Distance to the site's neighbours and change in volume per atom, point defects in crystals that contain tellurium

For 9 point defects in crystals that contain tellurium, distance to the site's neighbours and change in volume per atom as calculated with PBE using the unnamed code.

```
crystal        crystal structure                      defect  mean distance to neighbours (Å)  change in volume (%)
ZnTe                 zinc blende                    6.25% Al                             2.70                  1.42
GePb3TeSe3                    Cm                    16.7% Cl                             3.21                  0.66
B2Te5                       I4/m  Zn-doped, cell of 28 atoms                             2.63                  0.56
CdHg2Te3                      C2                    16.7% Cl                             2.70                 −1.74
Sn4Te2SeS5                    Cm                       25% I                             3.23                  0.94
Mg2ZnCd4HgTe8               Imm2                    12.5% Sb                             2.77                 −0.29
ZnCd3Te2Se2                 P3m1  Al-doped, cell of 32 atoms                             2.54                  1.28
PdTe2                       Pa-3                    6.25% Br                             2.93                 −0.12
Mg2Hg2TeSe3                 P3m1  As-doped, cell of 32 atoms                             2.59                 −1.60
```

Between distance to the site's neighbours and change in volume per atom there is no clear trend in these data. Mean change in volume per atom: −1.21 % for the 3 crystals that contain mercury, 0.79 % for the rest.